For 20 crystals of four elements, the minimum direct gaps given below were calculated with PBE in GPAW. Structural relaxation preceded these calculations and used PBEsol. The mean atomic mass is independent of the calculations, being determined by the formula.

```
crystal      structure  mean atomic mass (u)  minimum direct gap (eV)
Sc2AlGaO6           Cm                    28                     2.90
Rb2LuAgI6        Fm-3m                   122                     2.28
Na2AlCoO4         C2/m                    24                     1.24
Nb2B2SO7            Cm                    29                     1.19
Cs2Tl2BrCl5       I4mm                    93                     1.36
LaYH6O6            P-6                    24                     3.93
YAlIn2N4        I4/mmm                    50                     0.74
Al3BiAsP          Imm2                    66                     0.70
LuYAl2O6        P4/mmm                    41                     3.65
AlGa2In2P5          Cm                    55                     1.48
Sr2HfSnO6         P4/m                    57                     4.05
BaSrTi2O6        Fm-3m                    42                     1.88
TaCu3Se3S          R3m                    80                     2.08
TiZnCu2S4       Pmn2_1                    46                     0.94
MgZnCdO3          P3m1                    42                     0.59
LaSc4InN6         C2/m                    43                     1.47
InCo3PbS2         R-3m                    80                     0.26
BaZrAl2O6       P4/mmm                    38                     2.14
Sr2HfSnO6       P4/mmm                    57                     3.15
HfTiSn2O6         I4mm                    56                     2.21
```

No crystal in the table exceeds Sr2HfSnO6 (P4/m) in minimum direct gap, at 4.05 eV, and none falls below InCo3PbS2, at 0.26 eV. No consistent trend links the mean atomic mass to the minimum direct gap here. Averaged over the 3 crystals that contain hafnium, the minimum direct gap is 3.14 eV, against 1.70 eV for the rest.